This covers 10 sheets that contain tungsten. The layer spacing, energy above the bulk and mean nearest-neighbour distance in the table were all obtained from CHGNet 0.3.0+D3(BJ) calculations in the chgnet package.

| crystal | form | layer spacing (Å) | energy above the bulk (J/m²) | mean nearest-neighbour distance (Å) |
|---|---|---|---|---|
| ZnWO4 | 2 layers | 6.101 | 0.4 | 1.8814 |
| WMo2S6 | 2 layers | 6.077 | 0.5 | 2.4056 |
| WMoS4 | 2 layers | 6.113 | 0.5 | 2.4064 |
| W2SeS3 | 2 layers | 6.300 | 0.5 | 2.4292 |
| W2TeS3 | 2 layers | 6.459 | 0.6 | 2.4530 |
| WSeS | 3 layers | 6.208 | 0.6 | 2.4550 |
| W2Se3S | 2 layers | 6.352 | 0.5 | 2.4745 |
| WMoSe4 | 2 layers | 6.411 | 0.5 | 2.5334 |
| WSe2 | 2 layers | 6.453 | 0.5 | 2.5398 |
| WTeSe | 3 layers | 6.689 | 0.6 | 2.6153 |

- The largest layer spacing here belongs to WTeSe, at 6.689 Å. The smallest layer spacing belongs to WMo2S6, at 6.077 Å.
- Going up in mean nearest-neighbour distance, the layer spacing mostly goes up as well: a larger mean nearest-neighbour distance tends to come with a larger layer spacing.
- It doesn't hold for W2Se3S and W2TeS3. With 2.4745 Å against 2.4530 Å, W2Se3S has the larger mean nearest-neighbour distance of the two, yet its layer spacing (6.352 Å) is smaller than that of W2TeS3 (6.459 Å).